Calculated volume per atom and density for 15 crystals of three elements. Method RPBE+D3, program VASP. The mean atomic mass column comes from the formula, not from the calculations.

```
crystal                    mean atomic mass (u)  volume per atom (Å³)  density (g/cm³)
LaGaTe3 (P3m1)                              118                 36.18             5.43
Al2CdTe4 (I-4)                               97                 32.84             4.89
GaAlSb2 (R3m)                                85                 29.68             4.76
SrSnP (P4/nmm)                               79                 29.37             4.47
InBSb2 (R3m)                                 92                 26.57             5.77
Cd3HgS4 (P-43m)                              83                 25.79             5.36
Al2PCl (Pmn2_1)                              30                 25.29             1.98
GaInS2 (Pmn2_1)                              62                 22.58             4.57
MgSnP (P4/nmm)                               58                 22.55             4.27
LiSnP (P4/nmm)                               52                 22.13             3.92
BiClO (P4/nmm)                               87                 19.61             7.35
Li2BrCl (P4/mmm)                             32                 19.06             2.82
GaCuS2 (Pmn2_1)                              49                 16.21             5.05
MgZn2O3 (I-4m2)                              34                 12.41             4.53
LaAlO3 (cubic perovskite)                    43                 11.06             6.42
```

Where the volume per atom is larger, the mean atomic mass is mostly higher too. Al2PCl vs BiClO: the volume per atom of Al2PCl is larger (25.29 Å³ vs 19.61 Å³), its mean atomic mass lower (30 u vs 87 u). Contrary to the trend. One more deviation concerns GaAlSb2 and InBSb2. Of the two, GaAlSb2 has the larger volume per atom, 29.68 Å³ to 26.57 Å³. Its mean atomic mass (85 u) is nevertheless lower than that of InBSb2 (92 u). Range of volume per atom: from 11.06 Å³ for LaAlO3 to 36.18 Å³ for LaGaTe3. Cd3HgS4 and Al2PCl match closely in volume per atom (25.79 Å³ vs 25.29 Å³) while differing in mean atomic mass (83 u vs 30 u).